Table contents: minimum direct gaps of 7 crystals of space group I4/mmm, from PBE calculations performed with Quantum ESPRESSO 7.5. Mean atomic mass is determined by the formula and was not computed.

```
crystal    mean atomic mass (u)  minimum direct gap (eV)
Ca2SiO4                    24.6                      5.1
Mg2ZnO3                    27.0                      3.1
Rb5H4Cl                    46.7                      2.8
Cs2HgO2                    99.7                      2.2
Zr3Ti2O10                  35.3                      1.5
Mg2Pb3Se5                 106.5                      0.7
Pb5Te4Se                  162.5                      0.6
```

In most cases the minimum direct gap is smaller where the mean atomic mass is higher. For Rb5H4Cl and Zr3Ti2O10 the trend does not hold: Rb5H4Cl has the higher mean atomic mass (46.7 u, 35.3 u for Zr3Ti2O10), and its minimum direct gap of 2.8 eV is larger than the 1.5 eV of Zr3Ti2O10. Averaged over the 4 crystals that contain oxygen, the minimum direct gap is 3.0 eV. The other crystals average 1.4 eV.